### Density of states near the Fermi level and work function of films with (100) faces that contain silicon: calculated values

Using the unnamed code at the r2SCAN+SOC level, the density of states near the Fermi level and work function were worked out for 11 films with (100) faces that contain silicon, as the table shows. All crystal structures had been relaxed beforehand using r2SCAN.

| crystal | crystal structure | film | DOS within 0.2 eV of the Fermi level (states/eV per atom) | work function (eV) |
|---|---|---|---|---|
| BaSi(100) | Cmcm | 4.9 Å | 1.11 | 2.35 |
| WSiGe(100) | I4mm | 4.9 Å | 0.42 | 4.90 |
| ThCu2Si2(100) | P4/nmm | 6.1 Å | 0.61 | 4.07 |
| BaPdSiGe2(100) | I4mm | 9.0 Å | 0.42 | 3.62 |
| ThRh2Si2(100) | I4/mmm | 4.1 Å | 0.85 | 4.43 |
| BaPt4Si4(100) | I4/m | 12.7 Å | 0.34 | 4.23 |
| W2MoSi6(100) | C2/m | 3.9 Å | 0.78 | 4.77 |
| Hf2Si(100) | I4/mcm | 13.0 Å | 0.56 | 2.89 |
| ThOs2Si2(100) | I4/mmm | 8.4 Å | 0.62 | 4.34 |
| ThPt2Si2(100) | P4/nmm | 8.5 Å | 0.53 | 4.10 |
| Cu2SiTe3(100) | Imm2 | 6.3 Å | 0.74 | 5.18 |

Among these crystals, BaSi(100) had the highest density of states near the Fermi level, at 1.11 states/eV per atom, and BaPt4Si4(100) the lowest, at 0.34 states/eV per atom. There was no obvious pattern connecting the work function to the density of states near the Fermi level in this set.